This table gathers calculated values of mean nearest-neighbour distance and work function for 13 films with (11-20) faces that contain silver. The calculations used PBEsol and were run in the unnamed code.

```
crystal            crystal structure                     film  mean nearest-neighbour distance (Å)  work function (eV)
Al21Ag5Hg2(11-20)                  –  10 Å, Hg at the surface                                 2.74               4.275
In2AgAuO4(11-20)               P-6m2                    6.6 Å                                 2.05               4.721
Zn2Al21Ag5(11-20)                  –  10 Å, Zn at the surface                                 2.72               4.137
Cu4Ag3Pt(11-20)                  R3m                    4.1 Å                                 2.54               4.618
Li4Ag2PbBi(11-20)                R3m                    7.1 Å                                 2.73               3.996
Ag2Pd7(11-20)                  P-31m                    9.6 Å                                 2.69               4.996
Al3Ag(11-20)                   P-6m2                   10.1 Å                                 2.73               4.179
Mg2Al21Ag5(11-20)                  –  10 Å, Mg at the surface                                 2.74               3.804
Al3Cu3Ag(11-20)                  R3m                    6.9 Å                                 2.54               4.261
ThAg2(11-20)                  P6/mmm                    4.8 Å                                 3.05               4.026
Y4InAgHg2(11-20)                R-3m                    5.2 Å                                 3.01               3.495
CoAg(11-20)                  WC type                    5.3 Å                                 2.40               4.400
Li4InAg2Bi(11-20)                R3m                    4.6 Å                                 2.72               3.525
```

The work function ranges from 3.495 eV for Y4InAgHg2(11-20) to 4.996 eV for Ag2Pd7(11-20). As a general tendency, the work function is smaller in crystals whose mean nearest-neighbour distance is larger. Compare Al21Ag5Hg2(11-20) and Li4InAg2Bi(11-20): the mean nearest-neighbour distance is larger for Al21Ag5Hg2(11-20) (2.74 Å against 2.72 Å), while the work function of Al21Ag5Hg2(11-20) is larger (4.275 eV against 3.525 eV). Another counterexample comes from Ag2Pd7(11-20) and CoAg(11-20). Although Ag2Pd7(11-20) shows the larger mean nearest-neighbour distance of the two, at 2.69 Å against 2.40 Å, its work function is larger, with 4.996 eV for Ag2Pd7(11-20) and 4.400 eV for CoAg(11-20). With almost equal mean nearest-neighbour distances of 2.72 Å and 2.69 Å, Zn2Al21Ag5(11-20) and Ag2Pd7(11-20) still differ clearly in work function: 4.137 eV against 4.996 eV.